The table lists the maximum atomic spin moment and gap between filled and empty levels of 15 point defects in crystals that contain oxygen, calculated with r2SCANh in VASP. These calculations use structures that had already been relaxed with PBE.

```
crystal     crystal structure                                                                defect  max. spin moment of an atom (μB)  gap between filled and empty levels (eV)
BiFeO3                    R3c                                            Si-doped, cell of 30 atoms                              4.10                                      1.24
LuBi2ClO4              P4/mmm                                                                25% Ti                              0.79                                      1.61
Mg2ZnCdO4                P4mm                                            Cu-doped, cell of 32 atoms                              0.66                                      1.54
ZnCdSnO4               Pmc2_1                                                               6.25% N                              0.63                                      0.89
MgZnO2                   R-3m  Cu-doped, −1.6% biaxial strain in the (0001) plane, cell of 28 atoms                              0.61                                      0.00
LaScNb2O8                 I-4                                     Cu interstitial, cell of 25 atoms                              0.58                                      1.17
CeO2                 fluorite                                                                 25% N                              0.58                                      0.16
SnO2                 P4_2/mnm                                          Sn vacancy, cell of 23 atoms                              0.57                                      0.00
Mg2Zn3CdO6               P3m1                                             N-doped, cell of 36 atoms                              0.57                                      1.01
ZrHf2TiO8                Pmm2                                                               6.25% N                              0.55                                      2.04
ZrTiPb2O6                Pmm2                                                               8.33% N                              0.52                                      0.83
TiSiO4                     C2                                                               12.5% F                              0.49                                      1.12
LiO                  P6_3/mmc                                     Li interstitial, cell of 33 atoms                              0.43                                      2.71
CdAl2O4                spinel                                          Al vacancy, cell of 27 atoms                              0.41                                      0.00
Ba2ScTaO6                Amm2                                                               8.33% P                              0.38                                      0.10
```

Sorting the crystals by maximum atomic spin moment leaves the gap between filled and empty levels without any clear order, so the two appear unrelated in this set. The largest maximum atomic spin moment belongs to Si-doped BiFeO3, at 4.10 μB. The smallest maximum atomic spin moment belongs to Ba2ScTaO6 with 8.33% P, at 0.38 μB.